## Crystals that contain scandium and their effective electron mass, effective hole mass and minimum direct gap

For 9 crystals that contain scandium, the table gives effective electron mass, effective hole mass and minimum direct gap. The values come from rev-vdW-DF2 calculations run in CP2K. Before these calculations, all structures had been relaxed with PBEsol. Mean atomic masses come straight from the formulas, not from the calculations.

| crystal | electron mass (mₑ) | hole mass (mₑ) | mean atomic mass (u) | minimum direct gap (eV) |
|---|---|---|---|---|
| Ba2ScNbO6 (Pmm2) | 0.92 | 1.7 | 51 | 1.385 |
| YSc2InN4 (P2/m) | 0.28 | 0.4 | 44 | 0.768 |
| YScNb2O8 (P2) | 2.15 | 2.3 | 37 | 3.498 |
| Sc4InN5 (I4/m) | 0.56 | 0.4 | 36 | 1.486 |
| Sc2InBN4 (P2/m) | 0.29 | 0.6 | 34 | 1.210 |
| YScAlN3 (P3m1) | 0.33 | 2.0 | 34 | 2.566 |
| ScAlP2 (P3m1) | 0.77 | 2.3 | 33 | 1.780 |
| Sc2AlGa2N5 (R3m) | 0.36 | 0.7 | 33 | 1.347 |
| YSc2Al2N5 (Immm) | 0.32 | 0.4 | 30 | 0.800 |

Crystals with a larger effective electron mass mostly have a larger minimum direct gap as well. Ba2ScNbO6 and YScAlN3 go against this: Ba2ScNbO6 has the larger effective electron mass of the two (0.92 mₑ against 0.33 mₑ), yet its minimum direct gap is smaller, 1.385 eV against 2.566 eV.